## Formation energies of crystals that contain oxygen: calculated values

The table below lists the formation energies of 10 crystals that contain oxygen, as they were calculated with SevenNet-0 in SevenNet. The mean atomic mass was not a result of the calculations. It followed directly from the formula.

| crystal | structure | formation energy (eV/atom) | mean atomic mass (u) |
|---|---|---|---|
| LuTaO4 | C2/m | −3.30 | 70 |
| TiAlO3 | R-3 | −2.94 | 25 |
| SrSc2SnO6 | R32 | −2.72 | 39 |
| Si3GeO8 | P3 | −2.53 | 24 |
| Sr2TiPbO6 | Fm-3m | −2.40 | 53 |
| ZrTi2Pb3O9 | P4mm | −2.38 | 64 |
| Ba4PbO5 | I4/mmm | −2.25 | 84 |
| NaSn2BiO6 | P4mm | −1.50 | 57 |
| SrBi2O6 | P-31m | −1.42 | 67 |
| K3NbO8 | I-42m | −1.41 | 28 |

In this table, knowing the mean atomic mass of a crystal said little about its formation energy. Of all the crystals listed, K3NbO8 had the highest formation energy and LuTaO4 the lowest.